The band gap and electron affinity of 9 films that contain magnesium were computed at the HSE06@PBE level with GPAW. The table below gives the results. All structures were taken from prior relaxations with r2SCAN.

```
crystal           crystal structure    film  band gap (eV)  electron affinity (eV)
MgSiO3(0001)                    R-3  18.3 Å          5.408                   0.881
MgSe(001)                 rock salt   5.4 Å          3.327                   2.778
MgCdTe2(11-20)                  R3m   4.6 Å          3.108                   3.029
Mg2Zn4Te3S3(010)                 Cm   6.2 Å          3.236                   3.116
MgZn2Te3(11-20)                P3m1   6.5 Å          2.561                   3.305
MgBeHgS3(11-20)                P3m1   5.8 Å          3.095                   3.413
MgCdSeS(11-20)                 P3m1   6.3 Å          3.311                   3.475
MgCd5SeS5(10-10)               P31m   6.2 Å          3.051                   3.676
Mg2SeS(100)                    Pmmn   5.6 Å          1.385                   3.907
```

Mg2SeS(100) had the largest electron affinity, at 3.907 eV, and MgSiO3(0001) the smallest, at 0.881 eV. Crystals with a larger electron affinity mostly had a smaller band gap. MgCdSeS(11-20) and MgCdTe2(11-20) went against this tendency. MgCdSeS(11-20) had the larger electron affinity (3.475 eV against 3.029 eV), yet its band gap (3.311 eV) was larger than that of MgCdTe2(11-20) (3.108 eV).